Calculated volume per atom and shear modulus of crystals of space group Cmmm

The table lists the volume per atom and shear modulus of 11 crystals of space group Cmmm, calculated with SevenNet-l3i5 in SevenNet 0.13.0. Values of the mean atomic mass follow from the composition and were not obtained from the calculations.

```
crystal        volume per atom (Å³)  mean atomic mass (u)  shear modulus (GPa)
CsRb3K2Br6                   36.908                  78.9                  5.4
CaHgF4                       17.139                  52.8                 12.6
CoAg                         14.526                  83.4                 33.5
NbMo3                        16.402                  95.2                 38.4
AlCu2Pt                      13.603                  87.3                 44.9
MnAl4NiIr2                   13.357                  75.7                 47.2
TaMo                         17.003                 138.4                 49.5
Fe4Co2NiPt                   11.887                  74.4                 50.7
Al8CoRh2IrRu4                13.500                  67.3                 70.5
GeSnO4                       11.153                  42.6                100.6
SnSiO4                       10.147                  35.1                122.0
```

Crystals with a larger volume per atom mostly have a lower shear modulus. TaMo has a larger volume per atom than CoAg (17.003 Å³ against 14.526 Å³), but its shear modulus is higher (49.5 GPa against 33.5 GPa). The shear modulus is highest for SnSiO4 (122.0 GPa) and lowest for CsRb3K2Br6 (5.4 GPa).